**Minimum direct gap, electron affinity, mean nearest-neighbour distance and surface energy across a set of films with (10-10) faces**

The workflow computed minimum direct gap, electron affinity, mean nearest-neighbour distance and surface energy for 18 films with (10-10) faces. It used r2SCAN as the method and VASP as the program. The results are collected in the following table.

| crystal | crystal structure | film | minimum direct gap (eV) | electron affinity (eV) | mean nearest-neighbour distance (Å) | surface energy (J/m²) |
|---|---|---|---|---|---|---|
| HgS(10-10) | wurtzite | 14.4 Å | 0.545 | 5.20 | 2.5170 | 0.21 |
| InN(10-10) | wurtzite | 12.3 Å | 0.349 | 4.87 | 2.1146 | 1.44 |
| BP(10-10) | wurtzite | 16.5 Å | 1.605 | 4.42 | 1.9287 | 1.60 |
| InAs(10-10) | wurtzite | 11.2 Å | 0.875 | 4.22 | 2.6105 | 0.50 |
| Al2Ga3SbAs3N3(10-10) | P31m | 5.1 Å | 0.712 | 4.08 | 2.0782 | 0.34 |
| AlGa5N6(10-10) | P31m | 4.8 Å | 1.722 | 4.01 | 1.8610 | 2.08 |
| Ga6SbAs5(10-10) | P31m | 12.1 Å | 1.389 | 3.84 | 2.4484 | 0.61 |
| CdPbSe2(10-10) | P6_3mc | 11.0 Å | 1.719 | 3.84 | 2.7092 | 0.19 |
| GaAs(10-10) | wurtzite | 6.9 Å | 1.523 | 3.76 | 2.4021 | 0.60 |
| AlP(10-10) | wurtzite | 10.0 Å | 2.350 | 3.74 | 2.3152 | 0.92 |
| CdSe(10-10) | wurtzite | 3.8 Å | 2.121 | 3.71 | 2.5826 | 0.29 |
| GaSb(10-10) | wurtzite | 3.8 Å | 1.842 | 3.68 | 2.6200 | 0.42 |
| CsICl2(10-10) | R-3m | 7.2 Å | 2.530 | 3.66 | 2.7966 | 0.12 |
| MgS(10-10) | P6_3mc | 3.5 Å | 1.584 | 3.31 | 2.2734 | 0.84 |
| Mg3Zn2CdTe6(10-10) | P31m | 6.7 Å | 2.868 | 3.15 | 2.6580 | 0.32 |
| Al2GaB3N6(10-10) | P31m | 4.3 Å | 2.470 | 2.78 | 1.5750 | 1.56 |
| AlN(10-10) | wurtzite | 13.6 Å | 3.346 | 2.59 | 1.8448 | 2.44 |
| YAuO2(10-10) | P6_3/mmc | 6.1 Å | 3.311 | 2.48 | 2.0525 | 0.79 |

In this table, a larger electron affinity tends to go with a smaller minimum direct gap. The tendency has exceptions. Compare AlP(10-10) with MgS(10-10). The electron affinity is 3.74 eV for AlP(10-10) and 3.31 eV for MgS(10-10), so it is larger for AlP(10-10). The minimum direct gap is 2.350 eV for AlP(10-10) and 1.584 eV for MgS(10-10), which is larger for AlP(10-10). For AlN(10-10), the minimum direct gap is 3.346 eV. No other crystal in the table reaches this value. At the other end, InN(10-10) has the smallest minimum direct gap, 0.349 eV.